Surface energy, maximum atomic spin moment and work function of selected films that contain iron

The following table summarizes calculated surface energy, maximum atomic spin moment and work function for 9 films that contain iron. The calculations employed PBEsol as implemented in GPAW 26.7.0.

| crystal | crystal structure | film | surface energy (J/m²) | max. spin moment of an atom (μB) | work function (eV) |
|---|---|---|---|---|---|
| Fe2C(001) | Pnnm | 4.2 Å | 2.982 | 2.12 | 4.70 |
| FeCo2NiB2(110) | Fmm2 | 5.4 Å | 2.837 | 2.55 | 4.72 |
| FeCo(110) | CsCl type | 6.0 Å | 2.685 | 2.80 | 5.00 |
| FeNi(110) | P4/mmm | 3.4 Å | 2.647 | 2.79 | 4.70 |
| Fe5Ni2(100) | C2/m | 4.1 Å | 2.639 | 2.70 | 4.76 |
| MnFe2Ni3(001) | P2/m | 12.2 Å | 2.547 | 2.80 | 5.03 |
| FeCo2Ni3(100) | C2/m | 6.0 Å | 2.360 | 2.79 | 5.12 |
| FePd(11-20) | R-3m | 9.3 Å | 2.036 | 2.97 | 4.45 |
| FeF2(001) | rutile | 4.2 Å | 0.576 | 3.69 | 4.12 |

Of all entries, FeF2(001) shows the largest maximum atomic spin moment, 3.69 μB, whereas the maximum atomic spin moment of Fe2C(001), 2.12 μB, is the smallest. The data indicate an inverse tendency: where the maximum atomic spin moment is larger, the surface energy is mostly lower. A counterexample is given by FeCo(110) and Fe5Ni2(100). With a maximum atomic spin moment of 2.80 μB, FeCo(110) exceeds Fe5Ni2(100) (2.70 μB) in this respect, but its surface energy, 2.685 J/m², is higher than the 2.639 J/m² found for Fe5Ni2(100).